This table collects our r2SCAN results for the minimum direct gap, electron affinity and mean nearest-neighbour distance of 10 films with (001) faces that contain oxygen. We run all calculations in the unnamed code.

| crystal | crystal structure | film | minimum direct gap (eV) | electron affinity (eV) | mean nearest-neighbour distance (Å) |
|---|---|---|---|---|---|
| GeO2(001) | P4_12_12 | 10.8 Å | 2.8 | 5.52 | 1.718 |
| Ag2SeO4(001) | Fddd | 15.7 Å | 1.1 | 5.38 | 1.858 |
| NbGaO4(001) | P2/c | 9.9 Å | 3.1 | 4.16 | 1.884 |
| NaIO4(001) | I4_1/a | 11.4 Å | 2.8 | 5.86 | 1.891 |
| GaInO3(001) | C2/m | 17.7 Å | 1.2 | 5.59 | 1.892 |
| HfTiO4(001) | P2/c | 10.2 Å | 3.2 | 3.86 | 1.893 |
| LiNbO3(001) | C2/c | 19.6 Å | 3.2 | 3.28 | 1.895 |
| TiO2(001) | I4_1/amd | 9.6 Å | 2.2 | 4.64 | 1.931 |
| Mg5Zn2O7(001) | C2/m | 13.2 Å | 3.2 | 2.11 | 2.042 |
| LaYO3(001) | C2/m | 5.7 Å | 4.0 | 1.30 | 2.270 |

Sorting the rows by electron affinity shows that the minimum direct gap mostly drops along the way, so a larger electron affinity tends to mean a smaller minimum direct gap. NaIO4(001) and Ag2SeO4(001) go against this tendency. The electron affinity of NaIO4(001) is larger (5.86 eV against 5.38 eV), yet its minimum direct gap is larger (2.8 eV against 1.1 eV). With almost equal electron affinity, 5.52 eV for GeO2(001) and 5.59 eV for GaInO3(001), the two crystals still differ clearly in minimum direct gap (2.8 eV and 1.2 eV).